**Table of defect formation energy and maximum shift of a host atom for point defects in crystals that contain oxygen**

For each of 15 point defects in crystals that contain oxygen, the table gives the defect formation energy and maximum shift of a host atom as calculated with PET-OMAD-S in UPET 0.3.1.

| crystal | crystal structure | defect | defect formation energy (eV) | max. shift of a host atom (Å) |
|---|---|---|---|---|
| Ba3Ti2TaO9 | Cmmm | Ba vacancy (site 1 of 2), cell of 29 atoms | 3.72 | 0.188 |
| Ag2PdO2 | Immm | Pd vacancy, cell of 34 atoms | 0.86 | 0.301 |
| Ta2O5 | Cmmm | O interstitial, cell of 29 atoms | 4.69 | 0.716 |
| Ga4InCu3O8 | Pmm2 | In-on-Ga antisite (site 1 of 2), cell of 32 atoms | 1.49 | 0.131 |
| NbRu3O8 | Cmmm | Ru vacancy (site 1 of 2), cell of 23 atoms | 2.79 | 0.252 |
| MgTi2GeO6 | R3 | Mg interstitial, cell of 41 atoms | 0.04 | 0.601 |
| Zn2BiSbO6 | R-3 | Zn vacancy, cell of 39 atoms | 4.28 | 0.263 |
| SiO2 | P3_221 | O vacancy, cell of 26 atoms | 1.12 | 0.435 |
| GeO2 | P4_12_12 | O interstitial, cell of 25 atoms | 4.15 | 0.852 |
| AlInO3 | R32 | Al-on-In antisite, cell of 40 atoms | -3.42 | 0.237 |
| Ti2NO | R-3m | N interstitial, cell of 29 atoms | 2.29 | 0.489 |
| HfO2 | Pca2_1 | O vacancy (3-fold site), cell of 23 atoms | 1.77 | 0.093 |
| Zn3CdO4 | P-4m2 | Cd interstitial, cell of 33 atoms | 3.52 | 2.215 |
| RuO2 | P4_2/mnm | B interstitial, cell of 25 atoms | -1.42 | 0.323 |
| SrCaIr3O8 | R3m | Ca-on-Ir antisite, cell of 26 atoms | -4.50 | 0.281 |

The defect formation energy does not follow the maximum shift of a host atom in any consistent way here. The defect formation energy ranges from -4.50 eV for the Ca-on-Ir antisite in SrCaIr3O8 to 4.69 eV for the O interstitial in Ta2O5. Defects: neutral. Reference for exchanged atoms: the pure elements.